### Mean nearest-neighbour distance, formation energy and density of crystals of four elements

The table lists mean nearest-neighbour distance, formation energy and density for 18 crystals of four elements, calculated with PBEsol in the unnamed plane-wave code.

| crystal | structure | mean nearest-neighbour distance (Å) | formation energy (eV/atom) | density (g/cm³) |
|---|---|---|---|---|
| KLaZr2O6 | Amm2 | 2.1782 | -3.2621 | 5.41 |
| TiNb2CN2 | Pm | 2.0801 | -0.9811 | 6.82 |
| Sr2CrMoO6 | Fm-3m | 2.0953 | -2.5719 | 5.97 |
| Hf6Co3NiSi6 | Cm | 2.4242 | -0.9194 | 10.35 |
| BaCaHf2O6 | P4/mmm | 2.2258 | -3.3347 | 7.51 |
| BaSrZr2O6 | R3m | 2.2017 | -3.3502 | 5.81 |
| LuScAl4O8 | C2/m | 1.8761 | -2.8754 | 4.95 |
| Au2Pb3O5F2 | I4/mmm | 2.2735 | -0.7903 | 10.21 |
| ScAl2BiO6 | R3 | 1.9544 | -2.7042 | 6.46 |
| Sr2ZrTiO6 | I4/m | 2.0963 | -3.3054 | 5.36 |
| Ni6PtRuSi8 | Pm | 2.2938 | -0.6074 | 7.27 |
| TaNb2WC4 | P4/mmm | 2.2088 | -0.4379 | 11.52 |
| KErZnH6 | P3m1 | 1.9128 | -0.2088 | 5.20 |
| Sr2VInS6 | Pmm2 | 2.4398 | -1.1845 | 3.71 |
| Zn2CdHg2Te5 | Imm2 | 2.7254 | -0.2790 | 6.72 |
| ScGa2InS6 | Imm2 | 2.3946 | -0.8637 | 3.87 |
| Ta2NbMoC3 | Pm | 2.1496 | -0.4780 | 11.72 |
| AlGaIn2N4 | I-4 | 1.9708 | -0.4844 | 6.11 |

Here the mean nearest-neighbour distance says little about the density.